### Sheets that contain sulfur, calculated electron affinity, ionisation energy and minimum direct gap

The table below lists electron affinity, ionisation energy and minimum direct gap for 6 sheets that contain sulfur, calculated with HSEsol in VASP 6.6.1. Crystal structures were relaxed beforehand with PBE+D3(BJ).

```
crystal                   form  electron affinity (eV)  ionisation energy (eV)  minimum direct gap (eV)
Sb2S3                 2 layers                   5.114                     5.9                      0.8
PtS2                  4 layers                   4.893                     5.8                      1.6
GaS      turned 180°, S over S                   3.716                     6.6                      3.3
SnS2              single layer                   5.051                     7.4                      2.6
MoS2     turned 180°, S over S                   4.004                     6.2                      2.4
TiS3                  2 layers                   4.805                     5.9                      1.1
```

- Minimum direct gap generally follows ionisation energy: crystals whose ionisation energy is higher mostly have a larger minimum direct gap.
- The tendency does not hold for Sb2S3 and PtS2. With ionisation energy values of 5.9 eV and 5.8 eV, the minimum direct gap of Sb2S3 is smaller: 0.8 eV against 1.6 eV.
- The highest ionisation energy in the table belongs to SnS2 at 7.4 eV, the lowest to PtS2 at 5.8 eV.